We calculated the band gaps for 6 crystals that contain silicon and collected the results in the table below. The method was r2SCAN, and the program was Quantum ESPRESSO 7.5. We did not relax the structures in this step. They had already been relaxed with PBEsol. The mean atomic mass depended only on the formula, so it was not part of the calculated results.

| crystal | band gap (eV) | mean atomic mass (u) |
|---|---|---|
| NiPtSi (P6_3/mmc) | 0.00 | 94 |
| VSiC2 (P3m1) | 0.00 | 26 |
| CoSi (rock salt) | 0.00 | 44 |
| Sr2Si (Pnma) | 0.58 | 68 |
| SiC7 (P-43m) | 2.85 | 14 |
| TiSi3C4 (P3m1) | 1.04 | 23 |

Among the crystals, 3 contain carbon. Their mean band gap was 1.30 eV, while the others had a mean band gap of 0.19 eV. When we sorted the crystals by band gap, the mean atomic mass mostly went the other way: where the band gap was larger, the mean atomic mass was usually lower. Not all crystals followed this. Compared with VSiC2, Sr2Si had a larger band gap, 0.58 eV against 0.00 eV, and still a higher mean atomic mass, 68 u against 26 u.